Data for crystals that contain sulfur: calculated formation energy and volume per atom

We calculated the formation energy and volume per atom of 11 crystals that contain sulfur with SevenNet-l3i5. The calculations were run in SevenNet 0.13.0, and the results are collected in the table below.

\begin{tabular}{lrr}
\hline
crystal & formation energy (eV/atom) & volume per atom (Å³) \\
\hline
NaS (CsCl type) & -0.468 & 19.7 \\
CaLi2ZrS4 (Pc) & -1.588 & 19.9 \\
ZrTiS4 (P-4m2) & -1.122 & 20.3 \\
AlGa3Ag4S8 (C2) & -0.579 & 22.1 \\
Cd2Ge2TeS3 (Pmmm) & -0.263 & 22.4 \\
MgZn3Se2S2 (R3m) & -0.905 & 22.6 \\
GaInS2 (I222) & -0.452 & 23.9 \\
LiInS2 (P3m1) & -0.678 & 24.0 \\
Zn2Cd2Se3S (Pm) & -0.661 & 25.9 \\
MgCd3Se2S2 (R3m) & -0.802 & 27.2 \\
Ba2Zr2Se5S (Amm2) & -1.637 & 28.8 \\
\hline
\end{tabular}

The formation energy does not follow the volume per atom in any clear way across the crystals listed.